For 17 crystals that contain platinum, the Fermi velocity and density of states near the Fermi level were calculated with PBE in VASP. The values are collected in the following table. The structures were taken from an earlier relaxation with PBEsol. The mean atomic mass follows from the chemical formula, so it does not depend on the calculations.

| crystal | structure | mean Fermi velocity (×10⁵ m/s) | DOS within 0.2 eV of the Fermi level (states/eV per atom) | mean atomic mass (u) |
|---|---|---|---|---|
| Cu2PtRh | P4/mmm | 2.7 | 1.255 | 106.27 |
| MnFeNiPt | Pmmm | 2.9 | 1.130 | 91.14 |
| Co2NiPt | Cmmm | 3.2 | 1.084 | 92.91 |
| PtIr | Pmmn | 4.0 | 1.113 | 193.65 |
| PtRhIr2 | P4/mmm | 4.3 | 1.197 | 170.61 |
| Al2PtRh | C2/m | 5.2 | 0.568 | 87.99 |
| NiPtSi | half-Heusler | 5.6 | 0.512 | 93.95 |
| MnPtAs | half-Heusler | 6.4 | 0.267 | 108.31 |
| LuCd2Pt | P4/mmm | 6.5 | 0.479 | 148.72 |
| AuPt | R-3m | 6.6 | 0.574 | 196.03 |
| PtWGe2 | Heusler | 6.7 | 0.260 | 131.05 |
| NiPtTe2 | R3m | 6.7 | 0.528 | 127.24 |
| LuIn2Pt | P4/mmm | 7.0 | 0.531 | 149.92 |
| CdPt | R-3m | 7.1 | 0.521 | 153.75 |
| LuGa2Pt | P4/mmm | 7.3 | 0.479 | 127.37 |
| PtBi2 | I4/mmm | 7.6 | 0.436 | 204.35 |
| PtSn | NiAs type | 9.7 | 0.362 | 156.90 |

In general, a higher Fermi velocity goes with a lower density of states near the Fermi level, although the trend is not strict. The trend does not hold for CdPt and MnPtAs. Although the Fermi velocity of CdPt is higher, at 7.1 ×10⁵ m/s compared with 6.4 ×10⁵ m/s, its density of states near the Fermi level is higher: 0.521 states/eV per atom against 0.267 states/eV per atom. Of all entries, PtSn shows the highest Fermi velocity and Cu2PtRh the lowest, with values of 9.7 ×10⁵ m/s and 2.7 ×10⁵ m/s. Averaged over the 3 crystals that contain rhodium, the Fermi velocity is 4.1 ×10⁵ m/s. For the remaining crystals the mean is 6.2 ×10⁵ m/s.